For each of 6 crystals that contain tellurium, the effective hole mass and minimum direct gap given in the table were obtained from optB86b-vdW calculations carried out with VASP. All structures were first relaxed using rVV10, and the present calculations were performed on these relaxed structures.

| crystal | hole mass (mₑ) | minimum direct gap (eV) |
|---|---|---|
| PTeS2 (P1) | 1.0 | 0.895 |
| WMo3Te8 (Pmm2) | 1.4 | 0.836 |
| Ge3SnTeSe3 (Pm) | 0.4 | 0.697 |
| ScGe2SbTe5 (P3m1) | 0.2 | 0.458 |
| BiTeS2 (C2) | 0.5 | 0.610 |
| Sc2Ge2Te5 (P-3m1) | 0.8 | 0.849 |

On the whole, a larger effective hole mass is accompanied by a larger minimum direct gap. WMo3Te8 and PTeS2 go against this tendency. WMo3Te8 has the larger effective hole mass of the two (1.4 mₑ against 1.0 mₑ). Yet its minimum direct gap is smaller: 0.836 eV against 0.895 eV. PTeS2 shows the largest minimum direct gap in the set, 0.895 eV, while the smallest minimum direct gap, 0.458 eV, is found for ScGe2SbTe5.